Crystals of three elements compared by formation energy, density and volume per atom

Calculated values of formation energy, density and volume per atom for 11 crystals of three elements are collected in the table. The calculations used MACE-MPA-0 in MACE 0.3.16. Only the formula is needed for the mean atomic mass, so this column is not a calculated result.

| crystal | mean atomic mass (u) | formation energy (eV/atom) | density (g/cm³) | volume per atom (Å³) |
|---|---|---|---|---|
| Si4GeC5 (P3m1) | 24.5 | -0.1323 | 3.73 | 10.9 |
| BeCu3S4 (P-43m) | 41.0 | -0.3705 | 3.97 | 17.2 |
| ZrGeO4 (C2/m) | 38.0 | -2.5933 | 4.68 | 13.5 |
| Ti2SiGe (Pmmm) | 49.1 | -0.4883 | 5.28 | 15.5 |
| KLaBi (Imm2) | 129.0 | -0.4149 | 5.74 | 37.3 |
| CoNiSi2 (P2_1) | 43.4 | -0.5443 | 6.61 | 10.9 |
| NiPdB (P4/mbm) | 58.6 | -0.1508 | 9.29 | 10.5 |
| Ru8SiGe7 (R3) | 84.1 | -0.3328 | 9.66 | 14.5 |
| Fe6Pd5Pt (P4/mmm) | 88.5 | -0.0823 | 10.47 | 14.0 |
| TiTa2C3 (I4/mmm) | 74.3 | -0.7761 | 11.38 | 10.8 |
| Ta5W5N12 (P321) | 90.5 | -0.7380 | 13.95 | 10.8 |

A tendency is clear: where the mean atomic mass is higher, the density is mostly higher too. Compare KLaBi with TiTa2C3: KLaBi has the higher mean atomic mass, 129.0 u against 74.3 u, and still its density (5.74 g/cm³) is lower than that of TiTa2C3 (11.38 g/cm³). Density equals mean atomic mass divided by volume per atom. The atoms of KLaBi are heavier, but each takes up 37.3 Å³ against 10.8 Å³ in TiTa2C3, which makes KLaBi the less dense of the two. The 4 crystals that contain germanium have a mean density of 5.84 g/cm³, the others one of 8.77 g/cm³.